### Distance to the site's neighbours and change in volume per atom of point defects in crystals that contain oxygen, computed values

All distance to the site's neighbours and change in volume per atom values for the 10 point defects in crystals that contain oxygen below were calculated in Quantum ESPRESSO at the LDA level.

<table>
<tr><th>crystal</th><th>crystal structure</th><th>defect</th><th>mean distance to neighbours (Å)</th><th>change in volume (%)</th></tr>
<tr><td>InFeO3</td><td>P6_3/mmc</td><td>16.7% Cl</td><td>2.6599</td><td>16.882</td></tr>
<tr><td>WO3</td><td>P4/nmm</td><td>P-doped, −0.8% biaxial strain in the (001) plane, cell of 32 atoms</td><td>2.1986</td><td>6.625</td></tr>
<tr><td>Li2MnO3</td><td>C2/m</td><td>Cd-doped, cell of 36 atoms</td><td>2.1723</td><td>5.501</td></tr>
<tr><td>ScTaO4</td><td>I-4m2</td><td>25% F</td><td>2.1265</td><td>3.756</td></tr>
<tr><td>Sr2CuO4</td><td>I4/mmm</td><td>Zn-doped, cell of 35 atoms</td><td>1.9538</td><td>0.805</td></tr>
<tr><td>ReO3</td><td>ReO3 type</td><td>25% Ta</td><td>1.9352</td><td>2.852</td></tr>
<tr><td>Si3SnO8</td><td>Cmmm</td><td>Al-doped, cell of 24 atoms</td><td>1.8882</td><td>1.749</td></tr>
<tr><td>Sr2MnO4</td><td>I4/mmm</td><td>Fe-doped, cell of 28 atoms</td><td>1.8710</td><td>-0.243</td></tr>
<tr><td>LaCrO3</td><td>Pnma</td><td>4.17% N</td><td>1.8476</td><td>-0.332</td></tr>
<tr><td>Si2CO6</td><td>C2</td><td>N-doped, cell of 36 atoms</td><td>1.5397</td><td>1.786</td></tr>
</table>

In general, a larger change in volume per atom goes along with a larger distance to the site's neighbours in this set. N-doped Si2CO6 and Zn-doped Sr2CuO4 go against this: N-doped Si2CO6 has the larger change in volume per atom of the two (1.786 % against 0.805 %), yet its distance to the site's neighbours is smaller (1.5397 Å against 1.9538 Å).